The table collects the calculated outward shift of the neighbours, density of states near the Fermi level and maximum atomic spin moment of 8 point defects in crystals that contain nickel, obtained with PBE as implemented in the unnamed plane-wave code.

| crystal | crystal structure | defect | mean outward shift of neighbours (Å) | DOS within 0.4 eV of the Fermi level (states/eV per atom) | max. spin moment of an atom (μB) |
|---|---|---|---|---|---|
| MnCoNi6 | P4/mmm | Mn-on-Co antisite, cell of 32 atoms | 0.027 | 1.123 | 3.297 |
| Fe5CoNi2Pd2 | P2/m | Ni-on-Pd antisite, cell of 30 atoms | -0.047 | 0.857 | 2.872 |
| MnNi6Se8 | Fm-3m | Se vacancy (5-fold site), cell of 29 atoms | 0.187 | 0.763 | 2.829 |
| Fe3Ni2 | C2/m | Fe vacancy (next to 8 Fe and 4 Ni), cell of 29 atoms | -0.038 | 0.978 | 2.715 |
| Fe2Ni3 | R-3m | Fe vacancy, cell of 34 atoms | -0.033 | 1.245 | 2.627 |
| NiPt3 | Cu3Au type | Ni-on-Pt antisite, cell of 32 atoms | -0.035 | 1.493 | 0.894 |
| NiPt | P4/mmm | Pt vacancy, cell of 31 atoms | -0.057 | 1.467 | 0.821 |
| Al2CoNi | P4/mmm | Ni vacancy, cell of 31 atoms | -0.051 | 0.462 | 0.557 |

For the crystals considered here, density of states near the Fermi level and maximum atomic spin moment vary largely independently of each other. For the remaining crystals the mean density of states near the Fermi level is 1.189 states/eV per atom, whereas for the 3 crystals that contain cobalt it is 0.814 states/eV per atom. Values of the density of states near the Fermi level range from 0.462 states/eV per atom for the Ni vacancy in Al2CoNi to 1.493 states/eV per atom for the Ni-on-Pt antisite in NiPt3.